Table: distance to the site's neighbours and change in volume per atom of point defects in crystals that contain zirconium

For 15 point defects in crystals that contain zirconium, we calculated the distance to the site's neighbours and change in volume per atom with r2SCAN+rVV10, using VASP. The results are collected in the following table.

\begin{tabular}{lrrrr}
\hline
crystal & crystal structure & defect & mean distance to neighbours (Å) & change in volume (\%) \\
\hline
Zr2Ni & I4/mcm & 25\% Pt & 2.7799 & 2.97 \\
K2ZrWO6 & P4/mmm & Sb-doped, cell of 40 atoms & 1.9917 & -2.09 \\
ZrHf2Se4S2 & P3m1 & Mo-doped, cell of 36 atoms & 2.5363 & -1.92 \\
ZrSe2 & CdI2 type & In-doped, cell of 27 atoms & 2.7612 & -0.48 \\
Zr5SiSb3 & P6\_3/mcm & 16.7\% Sn & 3.1991 & 0.19 \\
ZrN & I4/mmm & 25\% C, −0.75\% biaxial strain in the (001) plane & 2.2787 & 1.11 \\
BaZrO3 & cubic perovskite & In-doped, cell of 40 atoms & 2.1472 & 0.45 \\
Zr2HfCN2 & P-3m1 & S-doped, cell of 24 atoms & 2.4717 & 2.95 \\
ZrSnSe2S2 & P2/m & 25\% P & 2.5998 & -3.08 \\
Zr & Cmcm & 12.5\% Ca, −1.5\% biaxial strain in the (10-10) plane & 3.2327 & 2.34 \\
ZrNi2Si2 & I4/mmm & 25\% Ga & 2.3287 & 2.08 \\
ZrHfSe2S2 & P3m1 & As-doped, +1\% biaxial strain in the (0001) plane, cell of 24 atoms & 2.6456 & -0.72 \\
ZrPtTeS3 & P3m1 & 16.7\% As & 2.4735 & 0.45 \\
ZrMoS4 & P-6m2 & 6.25\% As & 2.7266 & 0.06 \\
ZrCl3 & P6\_3/mcm & 25\% Hf, +1.6\% biaxial strain in the (0001) plane & 2.5042 & -0.23 \\
\hline
\end{tabular}

Looking at the distance to the site's neighbours column, the values range from 1.9917 Å for Sb-doped K2ZrWO6 up to 3.2327 Å for Zr with 12.5% Ca. For these crystals, the change in volume per atom and the distance to the site's neighbours appear to be unrelated.